The density, formation energy and lattice parameter a below were calculated for 8 crystals of space group P6_3/mcm that contain germanium with PET-OMat-S, using UPET 0.3.1. The column of mean atomic mass follows directly from each formula.

\begin{tabular}{lrrrr}
\hline
crystal & density (g/cm³) & formation energy (eV/atom) & a (Å) & mean atomic mass (u) \\
\hline
Sc5Ge3 & 4.532 & -0.8442 & 7.966 & 55 \\
Zr3Ti2Ge3 & 6.674 & -0.8067 & 7.909 & 73 \\
Ti2Nb3Ge3 & 7.489 & -0.5890 & 7.668 & 74 \\
Ta5Ge3 & 13.774 & -0.2816 & 7.666 & 140 \\
Ti5Ge3 & 5.849 & -0.7008 & 7.592 & 57 \\
Mo5Ge3 & 9.375 & -0.0007 & 7.436 & 87 \\
Ti2V3Ge3 & 6.441 & -0.4036 & 7.410 & 58 \\
Mn5Ge3 & 7.443 & -0.1287 & 7.137 & 62 \\
\hline
\end{tabular}

The lattice parameter a is largest for Sc5Ge3, at 7.966 Å, and smallest for Mn5Ge3, at 7.137 Å. By and large, the crystals with the larger lattice parameter a are those with the lower formation energy. Compare Ti2Nb3Ge3 with Ti5Ge3. With 7.668 Å, Ti2Nb3Ge3 has the larger lattice parameter a (against 7.592 Å), yet its formation energy of -0.5890 eV/atom is higher than the -0.7008 eV/atom of Ti5Ge3. For Mo5Ge3 and Ti2V3Ge3, lattice parameter a is nearly equal (7.436 Å against 7.410 Å), while formation energy differs clearly (-0.0007 eV/atom against -0.4036 eV/atom).